The table lists the volume per atom, formation energy and density of 9 crystals that contain ruthenium, which I calculated with PBEsol in the unnamed code.

```json
[
  {"crystal": "Ag4Ru (I4/m)", "volume per atom (Å³)": 16.0, "formation energy (eV/atom)": 0.428, "density (g/cm³)": 11.029},
  {"crystal": "Ru9Mo (P-6m2)", "volume per atom (Å³)": 13.5, "formation energy (eV/atom)": 0.016, "density (g/cm³)": 12.352},
  {"crystal": "Al12CuRu (Amm2)", "volume per atom (Å³)": 15.6, "formation energy (eV/atom)": -0.135, "density (g/cm³)": 3.709},
  {"crystal": "FeCoRuGe (P3m1)", "volume per atom (Å³)": 12.2, "formation energy (eV/atom)": -0.144, "density (g/cm³)": 9.804},
  {"crystal": "In3Ru (P4_2/mnm)", "volume per atom (Å³)": 22.0, "formation energy (eV/atom)": -0.150, "density (g/cm³)": 8.388},
  {"crystal": "VRuSi (half-Heusler)", "volume per atom (Å³)": 15.1, "formation energy (eV/atom)": -0.250, "density (g/cm³)": 6.607},
  {"crystal": "VRuN2 (P-6m2)", "volume per atom (Å³)": 9.0, "formation energy (eV/atom)": -0.293, "density (g/cm³)": 8.296},
  {"crystal": "NbIrRu2O8 (Imm2)", "volume per atom (Å³)": 10.8, "formation energy (eV/atom)": -1.449, "density (g/cm³)": 7.912},
  {"crystal": "CaRuO3 (I4/mcm)", "volume per atom (Å³)": 11.3, "formation energy (eV/atom)": -1.858, "density (g/cm³)": 5.574}
]
```

Most crystals with a larger volume per atom also have a higher formation energy. Compared with Ru9Mo, In3Ru has a larger volume per atom (22.0 Å³ against 13.5 Å³) and still a formation energy that is lower (-0.150 eV/atom against 0.016 eV/atom).